**Density, mean nearest-neighbour distance and lattice parameter c for crystals with the rutile structure that contain fluorine**

The density, mean nearest-neighbour distance and lattice parameter c given below for 10 crystals with the rutile structure that contain fluorine were obtained from PET-OMat-S calculations performed with UPET 0.3.1.

| crystal | density (g/cm³) | mean nearest-neighbour distance (Å) | c (Å) |
|---|---|---|---|
| BeF2 | 3.282 | 1.708 | 2.5484 |
| MgF2 | 3.036 | 2.014 | 3.0952 |
| NiF2 | 4.651 | 2.023 | 3.1140 |
| ZnF2 | 4.680 | 2.067 | 3.1816 |
| CoF2 | 4.429 | 2.051 | 3.1896 |
| CuF2 | 4.856 | 1.958 | 3.2151 |
| FeF2 | 4.059 | 2.041 | 3.3177 |
| VF2 | 3.720 | 2.119 | 3.3232 |
| MnF2 | 3.726 | 2.148 | 3.3457 |
| SnF2 | 4.373 | 2.410 | 3.8581 |

On the whole, the mean nearest-neighbour distance tends to be larger where the lattice parameter c is larger. A comparison of CuF2 and NiF2 runs against this tendency. CuF2 has the larger lattice parameter c of the two (3.2151 Å against 3.1140 Å), while its mean nearest-neighbour distance (1.958 Å) is smaller than that of NiF2 (2.023 Å). The same departure from the trend is seen for FeF2 and ZnF2: the lattice parameter c is larger for FeF2 (3.3177 Å) than for ZnF2 (3.1816 Å), but the mean nearest-neighbour distance of FeF2 (2.041 Å) is smaller than that of ZnF2 (2.067 Å). SnF2 shows the largest mean nearest-neighbour distance of all entries, 2.410 Å. At the other end of the range lies BeF2, with 1.708 Å.